For 9 crystals of space group P2/m that contain tellurium, the formation energy, density and lattice parameter a were calculated with LDA using CP2K, and the results are collected in the following table. The mean atomic mass in the table is not a result of the calculations but follows from the formula.

| crystal | formation energy (eV/atom) | density (g/cm³) | a (Å) | mean atomic mass (u) |
|---|---|---|---|---|
| InSbTe3 | −0.201 | 6.78 | 7.344 | 124 |
| As4Te4SeS | −0.098 | 6.11 | 6.750 | 92 |
| ZrTiTe4 | −0.837 | 6.66 | 6.484 | 108 |
| BiSbTe3 | −0.148 | 7.22 | 7.483 | 143 |
| Zr2TiSnTe8 | −0.647 | 6.55 | 6.439 | 114 |
| Bi4Te4SeS | −0.278 | 7.88 | 7.364 | 146 |
| GeSn3Te8 | −0.087 | 6.91 | 7.321 | 121 |
| Zr2TiMoTe8 | −0.641 | 7.06 | 6.495 | 112 |
| Sb4Te4SeS | −0.192 | 6.35 | 7.204 | 111 |

Among these crystals, the largest lattice parameter a belongs to BiSbTe3 (7.483 Å) and the smallest lattice parameter a to Zr2TiSnTe8 (6.439 Å). On the whole, a larger lattice parameter a goes with a higher mean atomic mass in this table. For As4Te4SeS and Zr2TiSnTe8 the tendency does not hold. With 6.750 Å, the lattice parameter a of As4Te4SeS is larger than the 6.439 Å of Zr2TiSnTe8, yet its mean atomic mass, 92 u, is lower than 114 u. Taken on their own, the 3 crystals that contain zirconium give a mean lattice parameter a of 6.473 Å, against 7.244 Å for the rest. Replacing one element by the next one down its group, as in As4Te4SeS 6.750 Å, Sb4Te4SeS 7.204 Å, Bi4Te4SeS 7.364 Å, raises the lattice parameter a at each step. As a rule, volumes calculated with LDA are slightly too small, which leads to densities that are slightly too high.